### Computed Young's modulus, maximum zone-centre phonon frequency without LO shift, elastic constant C44 and bulk modulus for crystals that contain copper

Below are 12 crystals that contain copper. The Young's modulus, maximum zone-centre phonon frequency without LO shift, elastic constant C44 and bulk modulus in the table come from SevenNet-0 calculations run in SevenNet 0.13.0.

| crystal | Young's modulus (GPa) | max. phonon at Γ, no LO shift (cm⁻¹) | C44 (GPa) | bulk modulus (GPa) |
|---|---|---|---|---|
| Ti2Cu3Ag (P3m1) | 30.3 | 243.57 | 28.54 | 106.2 |
| AlCu4Si (P-6m2) | 32.6 | 315.69 | 1.02 | 129.8 |
| KMnCuN2 (P-4m2) | 47.3 | 449.71 | 3.58 | 64.9 |
| Al6CuPt2 (I4/mmm) | 70.6 | 294.14 | 31.56 | 110.8 |
| Al5Ni3CuIr (P4mm) | 78.5 | 345.18 | 32.61 | 158.2 |
| GaInCu2O4 (P-3m1) | 87.4 | 718.62 | 13.66 | 138.0 |
| ScInCu2O4 (P-3m1) | 91.0 | 701.39 | 14.16 | 128.8 |
| V3Cu2 (I4/mmm) | 125.0 | 259.84 | 36.43 | 228.3 |
| CuRh2Mo2 (I4mm) | 129.6 | 236.24 | 70.94 | 214.1 |
| Fe2Co3Cu3 (P4mm) | 136.4 | 246.74 | 82.23 | 162.0 |
| CuRh (WC type) | 153.5 | 241.66 | 52.82 | 196.2 |
| MgAl4CuO8 (F-43m) | 191.3 | 717.59 | 103.05 | 179.0 |

MgAl4CuO8 has the highest Young's modulus in the table at 191.3 GPa, and Ti2Cu3Ag the lowest Young's modulus at 30.3 GPa. There is a tendency for the Young's modulus to be higher where the elastic constant C44 is higher. Compare Ti2Cu3Ag with KMnCuN2: at 28.54 GPa against 3.58 GPa, the elastic constant C44 of Ti2Cu3Ag is higher, while its Young's modulus of 30.3 GPa is lower than the 47.3 GPa of KMnCuN2. Keep in mind that these calculations say nothing about whether each crystal can be made. Some of them exist only on paper.